**Results for crystals that contain sulfur: band gap, effective hole mass and effective electron mass**

For 8 crystals that contain sulfur, the band gap, effective hole mass and effective electron mass were calculated with r2SCAN+rVV10 using VASP 6.6.1. The results are tabulated below. The calculations used structures relaxed beforehand with HSE06+D3.

```json
[
  {"crystal": "P2Te2S", "structure": "R-3m", "band gap (eV)": 0.41, "hole mass (mₑ)": 0.2, "electron mass (mₑ)": 0.10},
  {"crystal": "MoS2", "structure": "R3m", "band gap (eV)": 1.09, "hole mass (mₑ)": 0.8, "electron mass (mₑ)": 0.62},
  {"crystal": "WS2", "structure": "P6_3/mmc", "band gap (eV)": 1.21, "hole mass (mₑ)": 0.7, "electron mass (mₑ)": 0.53},
  {"crystal": "H3C4S2NO", "structure": "P-1", "band gap (eV)": 1.40, "hole mass (mₑ)": 0.9, "electron mass (mₑ)": 1.08},
  {"crystal": "Sb2S3", "structure": "Pnma", "band gap (eV)": 1.47, "hole mass (mₑ)": 0.7, "electron mass (mₑ)": 0.40},
  {"crystal": "SnS2", "structure": "P2_1/c", "band gap (eV)": 2.37, "hole mass (mₑ)": 0.8, "electron mass (mₑ)": 0.35},
  {"crystal": "CS14", "structure": "R-3m", "band gap (eV)": 2.77, "hole mass (mₑ)": 3.0, "electron mass (mₑ)": 0.67},
  {"crystal": "SiS2", "structure": "P2_1/c", "band gap (eV)": 3.58, "hole mass (mₑ)": 1.6, "electron mass (mₑ)": 0.65}
]
```

H3C4S2NO had the largest effective electron mass, at 1.08 mₑ, and P2Te2S the smallest, at 0.10 mₑ. A larger effective hole mass tended to go with a larger effective electron mass. SnS2 (effective hole mass 0.8 mₑ, effective electron mass 0.35 mₑ) and WS2 (effective hole mass 0.7 mₑ, effective electron mass 0.53 mₑ) did not fit: the crystal with the larger effective hole mass had the smaller effective electron mass.